The table below lists the calculated lattice parameter c and maximum atomic spin moment of 11 crystals of space group Pbcm that contain oxygen, obtained with PBE+U in VASP.

| crystal | c (Å) | max. spin moment of an atom (μB) |
|---|---|---|
| VTlO3 | 5.833 | 0.00 |
| CsVO3 | 5.879 | 0.00 |
| KVO3 | 5.782 | 0.00 |
| RbVO3 | 5.818 | 0.00 |
| KLaVO4 | 5.546 | 0.99 |
| RbLaCrO4 | 5.563 | 2.08 |
| NaYCrO4 | 5.281 | 2.09 |
| CsYCrO4 | 5.518 | 2.11 |
| NaYMnO4 | 5.235 | 2.98 |
| KYMnO4 | 5.365 | 3.07 |
| LuMnAgO4 | 5.410 | 3.35 |

Among the crystals, 5 contain vanadium. Their mean maximum atomic spin moment is 0.20 μB, while that of the others is 2.61 μB. Maximum atomic spin moment and lattice parameter c tend to move in opposite directions here, a larger maximum atomic spin moment mostly coming with a smaller lattice parameter c. Against the tendency, LuMnAgO4 combines a larger maximum atomic spin moment than NaYCrO4 (3.35 μB against 2.09 μB) with a lattice parameter c that is larger (5.410 Å against 5.281 Å).